The rows hold 6 crystals of three elements. Their density of states at the Fermi level and Fermi velocity are calculated values, obtained with PBEsol in FLEUR. Before these calculations, each structure was relaxed with LDA. Unlike the other values, mean atomic mass is taken directly from the formula.

\begin{tabular}{lrrrr}
\hline
crystal & structure & DOS at the Fermi level (states/eV per atom) & mean atomic mass (u) & mean Fermi velocity (×10⁵ m/s) \\
\hline
ZrNbN2 & P3m1 & 0.81 & 53.0 & 2.7 \\
Al2CoRu & P4/mmm & 0.57 & 53.5 & 3.9 \\
Al2NiRu & P4/mmm & 0.34 & 53.4 & 5.4 \\
Al2CuRu & P4/mmm & 0.31 & 54.6 & 6.5 \\
Al2PdRu & P4/mmm & 0.20 & 65.4 & 7.7 \\
ZrNbN2 & P4/mmm & 0.41 & 53.0 & 9.1 \\
\hline
\end{tabular}

- At the top for Fermi velocity stands ZrNbN2 (P4/mmm), with 9.1 ×10⁵ m/s. At the bottom stands ZrNbN2 (P3m1), with 2.7 ×10⁵ m/s.
- Fermi velocity and density of states at the Fermi level run in opposite directions, as a rule. A higher Fermi velocity mostly comes with a lower density of states at the Fermi level.
- ZrNbN2 (P4/mmm) breaks the tendency. With 9.1 ×10⁵ m/s, its Fermi velocity is higher than the 6.5 ×10⁵ m/s of Al2CuRu. Its density of states at the Fermi level of 0.41 states/eV per atom is higher than the 0.31 states/eV per atom of Al2CuRu.